# Band gap and effective electron mass of crystals that contain zirconium

I calculated the band gap and effective electron mass of 8 crystals that contain zirconium with LDA in CP2K 2026.2, and the table below lists the results. The crystal structures had been relaxed with r2SCAN before these calculations. Unlike the other columns, the mean atomic mass is not computed but read off the formula. Band gaps from LDA are usually smaller than measured ones.

```
crystal        structure  band gap (eV)  electron mass (mₑ)  mean atomic mass (u)
Zr2Zn4SiGeN8          P1            2.3                0.38                    41
ZrZn4SiGeSnN8         P1            1.9                0.27                    43
Zr3Ge3N8              C2            1.5                0.65                    43
ZrSO              P4/nmm            0.8                0.42                    46
ZrTiPb2O6            R3m            2.6                1.31                    65
ZrSnSe2S2            P-4            1.0                0.72                    72
ZrSnPb2O6           Amm2            2.1                0.46                    72
ZrSnPb2O6             Pm            2.3                0.47                    72
```

I checked whether the band gap tracks the effective electron mass, and in this set it does not in any clear way. The band gap runs from 0.8 eV for ZrSO up to 2.6 eV for ZrTiPb2O6.